Listed here are 10 crystals of space group P-4m2 that contain carbon with their minimum optical phonon frequency, elastic constant C44, maximum zone-centre phonon frequency without LO shift and elastic constant C12. All values were calculated with SevenNet-0 in SevenNet.

<table>
<tr><th>crystal</th><th>min. optical phonon at Γ (cm⁻¹)</th><th>C44 (GPa)</th><th>max. phonon at Γ, no LO shift (cm⁻¹)</th><th>C12 (GPa)</th></tr>
<tr><td>ScGaCuC2</td><td>80.76</td><td>36</td><td>516.00</td><td>166.07</td></tr>
<tr><td>MgScGaC2</td><td>90.76</td><td>40</td><td>516.50</td><td>155.09</td></tr>
<tr><td>ScGaCdC2</td><td>86.68</td><td>43</td><td>529.44</td><td>159.03</td></tr>
<tr><td>ScZnGaC2</td><td>122.37</td><td>59</td><td>562.84</td><td>163.30</td></tr>
<tr><td>Si7C</td><td>127.28</td><td>56</td><td>584.56</td><td>66.48</td></tr>
<tr><td>TiSiC2</td><td>252.70</td><td>75</td><td>674.74</td><td>119.62</td></tr>
<tr><td>TaSiC2</td><td>174.80</td><td>58</td><td>681.63</td><td>63.29</td></tr>
<tr><td>MoSiC2</td><td>160.45</td><td>26</td><td>684.64</td><td>98.23</td></tr>
<tr><td>WSiC2</td><td>152.07</td><td>36</td><td>685.43</td><td>124.07</td></tr>
<tr><td>NbSiC2</td><td>197.50</td><td>55</td><td>689.52</td><td>80.04</td></tr>
</table>

In general, a higher maximum zone-centre phonon frequency without LO shift goes with a higher minimum optical phonon frequency in this table, though not in every case. This does not hold for WSiC2 and TiSiC2. The maximum zone-centre phonon frequency without LO shift of WSiC2 is higher (685.43 cm⁻¹ against 674.74 cm⁻¹), while its minimum optical phonon frequency is lower (152.07 cm⁻¹ against 252.70 cm⁻¹). Of all entries, TiSiC2 has the highest minimum optical phonon frequency (252.70 cm⁻¹) and ScGaCuC2 the lowest (80.76 cm⁻¹). A close match in maximum zone-centre phonon frequency without LO shift does not mean a close match in minimum optical phonon frequency: TiSiC2 and TaSiC2 have 674.74 cm⁻¹ and 681.63 cm⁻¹, but 252.70 cm⁻¹ and 174.80 cm⁻¹. Averaged over the 6 crystals that contain silicon, the minimum optical phonon frequency is 177.47 cm⁻¹, compared with 95.14 cm⁻¹ for the rest. Some of these crystals exist only on paper, and calculations like these cannot tell which of them can be made.